We start from a table of 16 crystals that contain antimony. The columns give the density, volume per atom and band gap, which were obtained from rSCAN calculations run in GPAW 26.7.0. The mean atomic mass listed here follows from the formula and does not depend on the calculations.

| crystal | structure | density (g/cm³) | volume per atom (Å³) | mean atomic mass (u) | band gap (eV) |
|---|---|---|---|---|---|
| NiReSb | half-Heusler | 12.23 | 16.592 | 122.2 | 0.000 |
| ScPtSb | half-Heusler | 9.37 | 21.372 | 120.6 | 0.717 |
| PdSb | NiAs type | 9.18 | 20.640 | 114.1 | 0.000 |
| ScPdSb | half-Heusler | 7.11 | 21.261 | 91.0 | 0.336 |
| ScNiSb | half-Heusler | 6.69 | 18.646 | 75.1 | 0.359 |
| TiSb | NiAs type | 6.43 | 21.904 | 84.8 | 0.000 |
| In2SbAs | P3m1 | 5.59 | 31.635 | 106.6 | 0.000 |
| Ga2SbAs | P-4m2 | 5.41 | 25.773 | 84.0 | 0.278 |
| AlIn2SbAs2 | P3m1 | 5.11 | 28.591 | 88.0 | 0.000 |
| GaIn3SbP3 | Pm | 4.94 | 26.415 | 78.6 | 0.000 |
| AlGa2SbAs2 | I-4m2 | 4.90 | 24.758 | 73.0 | 0.725 |
| GaSbAs2 | R3m | 4.74 | 29.863 | 85.3 | 0.000 |
| AlGaSbAs | P3m1 | 4.67 | 26.066 | 73.3 | 0.000 |
| AlSb | wurtzite | 4.20 | 29.404 | 74.4 | 1.383 |
| Al4Sb2AsP | P3m1 | 3.74 | 25.358 | 57.2 | 0.762 |
| Ca3SbAs | Pm-3m | 3.20 | 32.864 | 63.4 | 0.882 |

The density ranges from 3.20 g/cm³ for Ca3SbAs up to 12.23 g/cm³ for NiReSb. In most rows, the density is higher when the mean atomic mass is higher. This is a tendency rather than a strict rule. A departure from this is found for AlIn2SbAs2 and ScNiSb. Although the mean atomic mass of AlIn2SbAs2 is higher (88.0 u versus 75.1 u), its density is lower (5.11 g/cm³ versus 6.69 g/cm³). The reason AlIn2SbAs2 is less dense than ScNiSb, despite its heavier atoms, is the volume per atom, 28.591 Å³ for AlIn2SbAs2 against 18.646 Å³ for ScNiSb.